# Computed maximum atomic spin moment and density of states near the Fermi level of point defects in crystals that contain vanadium

Listed here are 14 point defects in crystals that contain vanadium with their maximum atomic spin moment and density of states near the Fermi level. These are calculated values, obtained with PBE in VASP 6.6.1, not measurements.

```
crystal     crystal structure                                                    defect  max. spin moment of an atom (μB)  DOS within 0.4 eV of the Fermi level (states/eV per atom)
Ta3Nb2VN6                  P3  N vacancy (next to 1 Nb, 3 Ta and 1 V), cell of 35 atoms                              0.62                                                      0.231
Ba2VSbO6               P4/mmm                          H interstitial, cell of 31 atoms                              1.68                                                      0.233
V3Al3C4O4                  Pm                                                   12.5% F                              1.48                                                      0.323
VMnO4                  Pmn2_1        O vacancy (next to 2 Mn and 1 V), cell of 23 atoms                              3.23                                                      0.403
Nb4VC2N3                P-6m2                                Mn-doped, cell of 40 atoms                              0.70                                                      0.427
ScV4N5                 P4/mmm                               V vacancy, cell of 29 atoms                              0.44                                                      0.492
VTl2CS                  P-6m2                                                    25% Pb                              1.09                                                      0.500
VSiC2                    P3m1                                                   12.5% P                              0.17                                                      0.522
V3Co2NiSi3               P3m1                                Zn-doped, cell of 36 atoms                              1.13                                                      0.569
Ca3VAs2C                P-6m2                              As vacancy, cell of 27 atoms                              1.99                                                      0.603
VGe3                    Pm-3n                                Al-doped, cell of 32 atoms                              1.56                                                      0.617
VFeCoSi                 F-43m                        Co-on-V antisite, cell of 32 atoms                              1.22                                                      0.696
VCo2Sn                Heusler                                Mn-doped, cell of 32 atoms                              3.49                                                      0.777
VNiSi                   P-62m                                                  11.1% Sb                              0.90                                                      0.947
```

The highest density of states near the Fermi level in the table belongs to VNiSi with 11.1% Sb (0.947 states/eV per atom). The lowest density of states near the Fermi level belongs to the N vacancy in Ta3Nb2VN6 (0.231 states/eV per atom). No clear connection between the density of states near the Fermi level and the maximum atomic spin moment can be seen in these data.